### Crystals that contain tellurium and their density and volume per atom

The table below holds 11 crystals that contain tellurium. Its columns give the density and volume per atom. The values come from calculations with WC in SIESTA. Unlike the other columns, the mean atomic mass is not computed. It is taken from the formula.

| crystal | density (g/cm³) | volume per atom (Å³) | mean atomic mass (u) |
|---|---|---|---|
| In2PTe (Ama2) | 6.097 | 26.4 | 97.1 |
| Zn2TeS (R3m) | 4.995 | 24.1 | 72.6 |
| Pb2TeS (P4/mmm) | 7.885 | 30.2 | 143.5 |
| CdHgTeSe (Pmm2) | 6.803 | 31.7 | 129.9 |
| CdTe (zinc blende) | 5.792 | 34.4 | 120.0 |
| Ca3SiTe (P-6m2) | 3.123 | 29.3 | 55.2 |
| GeBi2Te2Se2 (I-4m2) | 6.976 | 30.7 | 129.1 |
| TiWTe8 (P422) | 7.242 | 28.7 | 125.3 |
| NaLiCu2Te2 (P-3m1) | 5.525 | 20.6 | 68.7 |
| TaCu3Te4 (P-43m) | 7.181 | 25.5 | 110.2 |
| Cu2HgGeTe2S2 (Fmm2) | 6.229 | 24.0 | 90.0 |

The largest volume per atom in the table is that of CdTe. The smallest is that of NaLiCu2Te2. Crystals with a higher mean atomic mass mostly have a larger volume per atom as well. This is a tendency, not a strict rule.

Pb2TeS and CdTe do not fit the tendency. Pb2TeS has a higher mean atomic mass (143.5 u, against 120.0 u for CdTe). Its volume per atom is smaller all the same (30.2 Å³, against 34.4 Å³). We see the same break with TaCu3Te4 and Ca3SiTe. For TaCu3Te4, the mean atomic mass is 110.2 u. For Ca3SiTe, it is 55.2 u. So TaCu3Te4 has the higher mean atomic mass of the two. Still, its volume per atom is smaller: 25.5 Å³ for TaCu3Te4 and 29.3 Å³ for Ca3SiTe. Calculations of this kind do not show whether all of these crystals can be made. Some of them exist only on paper.